In this section we look at 14 crystals of three elements, whose effective electron mass and band gap were calculated with PBEsol in SIESTA 5.4.2 and are given in the table below. All crystal structures had first been relaxed with PBE, and the calculations were then carried out on those structures.

```
crystal,structure,electron mass (mₑ),band gap (eV)
RbMgF3,cubic perovskite,0.46,6.719
SiGeO4,C222_1,0.60,4.116
Zr3HfO8,Amm2,0.80,4.043
La5YO9,R3,1.25,3.863
HfZnO3,R3c,0.37,3.451
Zr3Hf2O10,C2/m,0.86,3.292
Ge2SiN4,Cc,0.30,2.411
CaAl2S4,spinel,0.49,2.401
LuGaO3,P6_3/mmc,0.30,2.078
Zn2As2O7,C2/m,0.26,1.750
Ga3InO6,Cm,0.17,1.172
GaIn3O6,R3,0.14,0.982
NaBiS2,Cmmm,0.14,0.941
GaBiO4,P3_121,0.40,0.936
```

We can see a general tendency here: where the effective electron mass is larger, the band gap is mostly larger as well. Looking closely, Zr3Hf2O10 and RbMgF3 do not fit the pattern. The effective electron mass is 0.86 mₑ for Zr3Hf2O10 and 0.46 mₑ for RbMgF3, while the band gap is 3.292 eV for Zr3Hf2O10 and 6.719 eV for RbMgF3, so the band gap of Zr3Hf2O10 is smaller. Another case of this kind is GaBiO4 set beside Zn2As2O7: the effective electron mass of GaBiO4 is larger (0.40 mₑ versus 0.26 mₑ), whereas its band gap is smaller, 0.936 eV against 1.750 eV for Zn2As2O7.

As a rule, band gaps from PBEsol come out smaller than measured values.